### Log entry: shear modulus, Debye temperature and longitudinal speed of sound of crystals that contain zinc

The table holds 9 crystals that contain zinc with their shear modulus, Debye temperature and longitudinal speed of sound, all calculated with PET-OMat-S using UPET 0.3.1.

| crystal | structure | shear modulus (GPa) | elastic Debye temperature (K) | longitudinal speed of sound (km/s) |
|---|---|---|---|---|
| YZnSiN3 | Cc | 68.80 | 534 | 7.0 |
| ZnCr2Te4 | spinel | 21.84 | 212 | 3.7 |
| Zn2Ru4GeSn | P4/mmm | 72.32 | 361 | 5.2 |
| MnZnPd2 | Pmmm | 44.98 | 299 | 4.5 |
| Mg2Zn2CdTe5 | Pm | 15.56 | 189 | 3.5 |
| La2Zn6Sn3 | P-62m | 28.89 | 241 | 3.8 |
| SrMgZnN2 | P2/m | 70.27 | 520 | 6.4 |
| DyLuZn17 | R3m | 43.99 | 310 | 4.2 |
| ZnGeSbP | I2_12_12_1 | 29.95 | 282 | 4.4 |

On the whole the longitudinal speed of sound goes up with the Debye temperature, with some exceptions. DyLuZn17 and MnZnPd2 do not fit the trend: Debye temperature 310 K against 299 K, yet longitudinal speed of sound 4.2 km/s against 4.5 km/s, so the longitudinal speed of sound of DyLuZn17 is lower. YZnSiN3 has the highest longitudinal speed of sound in the table (7.0 km/s), and Mg2Zn2CdTe5 has the lowest longitudinal speed of sound (3.5 km/s).